Crystals that contain nitrogen and their calculated density and formation energy

The density and formation energy of 20 crystals that contain nitrogen, calculated at the PET-MAD-S 1.6+D3(BJ) level with UPET 0.3.1, are listed in the table. Mean atomic masses were obtained from the formulae rather than from the calculations. Calculations of this kind do not indicate whether all of the listed crystals can be prepared, and some have been proposed only in theory.

```
crystal     structure  density (g/cm³)  formation energy (eV/atom)  mean atomic mass (u)
Hf3N4           I-43d             9.15                     -1.7199                    84
Hf3Si3N8          P-6             6.54                     -1.3904                    52
ScGaIn2N4          Cm             5.90                     -0.7039                    50
HfSi2N4        P2_1/m             5.67                     -1.3911                    42
Si3Sn3N8           C2             5.47                     -0.5020                    39
Si3Sn3N8          P-6             5.04                     -0.5009                    39
Al2Ga3InN6         P1             5.53                     -0.9260                    38
Ga3AlN4            Cm             5.50                     -0.9650                    37
Ga3AlN4          Amm2             5.50                     -0.9610                    37
AlGa2N3          P3m1             5.27                     -1.0434                    35
YScAlN3          P3m1             5.00                     -1.8197                    34
ScAl2InN4       I-4m2             5.56                     -1.2066                    34
ScAl2Ga3N6       P3m1             4.75                     -1.2080                    33
MgZnNF          P-6m2             4.35                     -1.4827                    31
YSc3Al2N6        Pmm2             4.62                     -1.8546                    30
ZrSi4GeN8       F-43m             4.95                     -1.0113                    28
ScAlN2          P-6m2             3.58                     -1.7214                    25
ScAl2BN4           Cm             3.81                     -1.4211                    21
SiBPN4             R3             2.56                     -1.0097                    18
GaH4NF4        I4/mcm             3.15                     -1.7471                    16
```

- The densities range from 2.56 g/cm³ for SiBPN4 to 9.15 g/cm³ for Hf3N4.
- As a general tendency, crystals whose density is higher also have a higher mean atomic mass.
- An exception is provided by ScAl2InN4 and Si3Sn3N8 (P-6): ScAl2InN4 has the higher density (5.56 g/cm³ against 5.04 g/cm³), yet its mean atomic mass is lower (34 u against 39 u).
- The volume per atom of Si3Sn3N8 (P-6), 12.994 Å³, exceeds that of ScAl2InN4, 10.075 Å³, and this is why Si3Sn3N8 (P-6) is the less dense crystal even though its atoms are heavier.
- A mean density of 7.12 g/cm³ is found for the 3 crystals that contain hafnium, and of 4.74 g/cm³ for the others.